Mean nearest-neighbour distance and density of crystals of space group I4/mmm: calculated values

For 10 crystals of space group I4/mmm, the mean nearest-neighbour distance and density were calculated with r2SCAN, using VASP 6.6.1. The results are collected in the following table. Unlike the other columns, the mean atomic mass was not calculated but taken from the chemical formula.

```json
[
  {"crystal": "Ca4P2O", "mean nearest-neighbour distance (Å)": 2.529, "density (g/cm³)": 2.598, "mean atomic mass (u)": 34.0},
  {"crystal": "CsO2", "mean nearest-neighbour distance (Å)": 1.878, "density (g/cm³)": 3.958, "mean atomic mass (u)": 55.0},
  {"crystal": "Sr2WO4", "mean nearest-neighbour distance (Å)": 2.137, "density (g/cm³)": 7.077, "mean atomic mass (u)": 60.4},
  {"crystal": "Zr4HfC2N3", "mean nearest-neighbour distance (Å)": 2.303, "density (g/cm³)": 8.195, "mean atomic mass (u)": 60.9},
  {"crystal": "Ba2MgN2", "mean nearest-neighbour distance (Å)": 2.259, "density (g/cm³)": 4.577, "mean atomic mass (u)": 65.4},
  {"crystal": "W2MoSi6", "mean nearest-neighbour distance (Å)": 2.587, "density (g/cm³)": 8.694, "mean atomic mass (u)": 70.2},
  {"crystal": "TiIn2", "mean nearest-neighbour distance (Å)": 2.954, "density (g/cm³)": 7.268, "mean atomic mass (u)": 92.5},
  {"crystal": "Sn5Te2S3", "mean nearest-neighbour distance (Å)": 2.887, "density (g/cm³)": 5.671, "mean atomic mass (u)": 94.5},
  {"crystal": "Hf2Cu", "mean nearest-neighbour distance (Å)": 2.828, "density (g/cm³)": 12.618, "mean atomic mass (u)": 140.2},
  {"crystal": "Au3Sn", "mean nearest-neighbour distance (Å)": 2.970, "density (g/cm³)": 15.438, "mean atomic mass (u)": 177.4}
]
```

As a tendency, the mean atomic mass increased along with the mean nearest-neighbour distance across the table. An exception was found in Ca4P2O and Sr2WO4. Although the mean nearest-neighbour distance was larger for Ca4P2O (2.529 Å) than for Sr2WO4 (2.137 Å), the mean atomic mass of Ca4P2O was lower: 34.0 u against 60.4 u. The values of the mean nearest-neighbour distance spanned the range between CsO2, with 1.878 Å, and Au3Sn, with 2.970 Å. The crystals TiIn2 and Au3Sn had nearly the same mean nearest-neighbour distance, 2.954 Å and 2.970 Å, but clearly different values of the mean atomic mass: 92.5 u and 177.4 u.